Calculations with PBEsol0 in VASP 6.6.1 give the band gaps of the 12 crystals that contain indium listed in the table below. A word on the structures: they were relaxed with PBE before the calculations reported here. The mean atomic mass in the table is not a result of the calculations. It follows directly from the formula.

```
crystal      structure  band gap (eV)  mean atomic mass (u)
Al5InN6           P2/m           5.26                    28
Sc5InN6           P2/m           2.21                    35
Sc2AlInN4         Pmmm           2.63                    36
In2Si2O7          C2/m           5.13                    36
ScInN2          P4/mmm           2.05                    47
Al3InAs3N         Pmm2           1.24                    54
ScInCdC2         P-4m2           1.63                    59
InN           wurtzite           1.17                    64
Al2In4As3P3       P3m1           1.76                    69
GaInAs2            R3m           0.69                    84
In2AsP            P3m1           1.25                    84
ZnGaInTe4          I-4           2.15                   109
```

- The band gap spans a range from 0.69 eV for GaInAs2 up to 5.26 eV for Al5InN6.
- Crystals with a higher mean atomic mass tend to have a smaller band gap, though the rule is not without exceptions.
- Exceptions exist, and ZnGaInTe4 and Al3InAs3N provide one. Although ZnGaInTe4 has the higher mean atomic mass of the two, 109 u against 54 u, its band gap of 2.15 eV is larger than that of Al3InAs3N, 1.24 eV.